Worked example: formation energy and density of crystals of two elements

Below you will find 10 crystals of two elements, together with their formation energy and density. These numbers were calculated using CP2K and revPBE+D3(BJ). The mean atomic mass in the table is not a result of the calculations. It follows directly from the chemical formula.

```
crystal  structure  formation energy (eV/atom)  density (g/cm³)  mean atomic mass (u)
MgF2          Pa-3                      -3.391            3.250                 20.77
CaBi2         Cmcm                      -0.648            8.638                152.68
AgTe3        Im-3m                      -0.001            7.463                122.67
ZnAg        P4/mmm                      -0.062            9.657                 86.62
RbBr     CsCl type                      -2.039            3.826                 82.69
TeSe            C2                      -0.010            6.316                103.29
MgF2        rutile                      -3.418            2.989                 20.77
HgSe      wurtzite                      -0.123            7.908                139.78
LaH2      fluorite                      -0.628            5.383                 46.98
LaTe     rock salt                      -1.619            6.800                133.25
```

Broadly speaking, where the mean atomic mass is higher, the density is higher as well. Compare LaTe with ZnAg. Although LaTe has the higher mean atomic mass of the two (133.25 u and 86.62 u), its density of 6.800 g/cm³ is lower than the 9.657 g/cm³ of ZnAg. Why is LaTe less dense than ZnAg when its atoms are heavier? Its volume per atom is 32.538 Å³, against 14.896 Å³ for ZnAg. Density is the mean atomic mass divided by the volume per atom, so the extra room more than makes up for the extra mass. The density ranges from 2.989 g/cm³ for MgF2 (rutile) up to 9.657 g/cm³ for ZnAg.